Table of mean nearest-neighbour distance, transverse speed of sound and longitudinal speed of sound for crystals of space group Cm

This entry records mean nearest-neighbour distance, transverse speed of sound and longitudinal speed of sound of 13 crystals of space group Cm. The values were calculated with PET-OMat-S, using UPET.

```
crystal,mean nearest-neighbour distance (Å),transverse speed of sound (km/s),longitudinal speed of sound (km/s)
TaNb2AsP2,2.558,3.5,6.18
TiTaNb2O8,1.937,3.1,6.47
Au4As5P,2.431,1.5,3.22
FeCo2NiB2,2.122,3.7,7.06
Al5SbAs3P,2.466,3.3,5.75
AlGaInN3,1.967,4.0,7.05
HfTiSi3Ge,2.562,3.5,5.84
Zr5Hf2CN6,2.263,4.0,6.89
WMo2C3,2.198,4.7,7.86
Nb3VC2N2,2.167,4.8,8.41
ZrTi3CrN5,2.074,4.9,8.40
SiGe3Pb2,2.562,1.9,3.48
Mg4BeCdTe6,2.672,1.9,3.66
```

Of the crystals listed, Mg4BeCdTe6 had the largest mean nearest-neighbour distance, 2.672 Å, and TiTaNb2O8 the smallest mean nearest-neighbour distance, 1.937 Å. In most pairs of crystals, the one with the larger mean nearest-neighbour distance had the lower longitudinal speed of sound. The comparison of WMo2C3 with TiTaNb2O8 ran the other way. With 2.198 Å against 1.937 Å, WMo2C3 had the larger mean nearest-neighbour distance, yet its longitudinal speed of sound of 7.86 km/s was higher than the 6.47 km/s of TiTaNb2O8. TaNb2AsP2 and SiGe3Pb2 had nearly the same mean nearest-neighbour distance (2.558 Å and 2.562 Å) but clearly different longitudinal speed of sound: 6.18 km/s against 3.48 km/s.